For 10 niobium-doped crystals, the distance to the site's neighbours and substitution energy below were calculated with PBEsol in VASP.

| crystal | crystal structure | defect | mean distance to neighbours (Å) | substitution energy (eV) |
|---|---|---|---|---|
| WMoO6 | Cmcm | Nb-doped, cell of 32 atoms | 1.93 | 0.0 |
| ZnO | wurtzite | Nb-doped, cell of 36 atoms | 1.99 | 0.8 |
| ZrGe3O8 | Immm | Nb-doped, cell of 24 atoms | 2.01 | −2.5 |
| TaN | P-62m | Nb-doped, cell of 36 atoms | 2.05 | 0.0 |
| TaSiC2 | P3m1 | Nb-doped, cell of 48 atoms | 2.08 | 0.1 |
| ZrN | rock salt | Nb-doped, cell of 32 atoms | 2.27 | 1.5 |
| Fe | bcc | Nb-doped, cell of 32 atoms | 2.48 | −0.1 |
| TaP | I4_1md | Nb-doped, cell of 36 atoms | 2.52 | −0.2 |
| WSi2 | I4/mmm | Nb-doped, cell of 27 atoms | 2.63 | −0.5 |
| TaRu | R-3m | Nb-doped, cell of 32 atoms | 2.82 | 0.1 |

Across this table, distance to the site's neighbours and substitution energy vary without a clear connection. The mean distance to the site's neighbours is 1.98 Å among the 3 crystals that contain oxygen and 2.41 Å among the rest. Defect energies here are for neutral defects, with atoms exchanged with the pure elements.